Data set of films with (001) faces: mean nearest-neighbour distance, surface energy and density of states near the Fermi level

This table lists the mean nearest-neighbour distance, surface energy and density of states near the Fermi level of 9 films with (001) faces. All values were calculated with PBE in the unnamed plane-wave code.

```
crystal	crystal structure	film	mean nearest-neighbour distance (Å)	surface energy (J/m²)	DOS within 0.2 eV of the Fermi level (states/eV per atom)
HfN(001)	rock salt	20.4 Å	2.23	1.447	0.30
W2MoSi6(001)	C2/m	17.9 Å	2.57	2.720	0.35
CoNiSi2(001)	P2_1	13.4 Å	2.32	1.214	0.49
TaTeS(001)	F-43m	16.0 Å	2.57	0.244	0.51
WGe(001)	P2_13	7.5 Å	2.54	1.657	0.53
Ti2N(001)	rutile	9.1 Å	2.02	2.684	0.91
Fe3Ni4(001)	C2/m	11.6 Å	2.45	2.108	1.00
Fe(001)	bcc	7.1 Å	2.44	2.536	1.09
TiSe(001)	Pnma	9.4 Å	2.54	1.040	1.16
```

The highest surface energy here is that of W2MoSi6(001), 2.720 J/m², and the lowest is that of TaTeS(001), 0.244 J/m². Within this set, there is no clear link between surface energy and mean nearest-neighbour distance. A nearly equal surface energy does not mean a similar mean nearest-neighbour distance. W2MoSi6(001) has 2.720 J/m² and 2.57 Å, Ti2N(001) has 2.684 J/m² and 2.02 Å.